The table below lists the volume per atom, density and formation energy of 14 crystals that contain calcium, all calculated with PBE in CP2K 2026.2.

```
crystal,structure,volume per atom (Å³),density (g/cm³),formation energy (eV/atom)
Ca4TeSe3,Cm,38.2,2.9,-1.6896
Ca2SnPCl3,P4/mmm,27.9,2.9,-1.5586
CaPbPI,Pmm2,42.8,3.9,-0.7214
CaTiO3,I4/mcm,11.5,3.9,-3.1401
CaLiGaAs2,P3m1,22.0,4.0,-0.7665
CaTiSeO2,P4/mmm,16.2,4.1,-2.2872
Ca2VGaO6,P2_1/c,11.2,4.4,-2.4664
CaNbO3,cubic perovskite,13.0,4.6,-2.7210
BaCaTi2O6,Imm2,13.0,4.7,-3.0894
CaZn2Ga2,P4/nmm,19.7,5.2,-0.3421
Ca2TiPbO6,I4/m,13.1,5.5,-2.3417
Ba2CaSn3O9,Amm2,14.6,6.2,-2.0039
CaZrSi2Pb2,Imm2,26.1,6.4,-0.0527
CaOsTeO2,P4/mmm,18.6,7.0,-0.7990
```

At the top end for volume per atom is CaPbPI with 42.8 Å³. At the bottom is Ca2VGaO6 with 11.2 Å³. Broadly, the crystals with a larger volume per atom are the ones with a higher formation energy, though there are exceptions.

A case that breaks the pattern is Ca4TeSe3. Its volume per atom is larger than that of CaZn2Ga2 (38.2 Å³ vs. 19.7 Å³), and still its formation energy is lower, -1.6896 eV/atom against -0.3421 eV/atom for CaZn2Ga2. Ca2SnPCl3 and CaLiGaAs2 are another exception: Ca2SnPCl3 has the larger volume per atom (27.9 Å³ against 22.0 Å³), but its formation energy is lower (-1.5586 eV/atom against -0.7665 eV/atom). The 8 crystals that contain oxygen have a mean volume per atom of 13.9 Å³. The rest come to 29.4 Å³.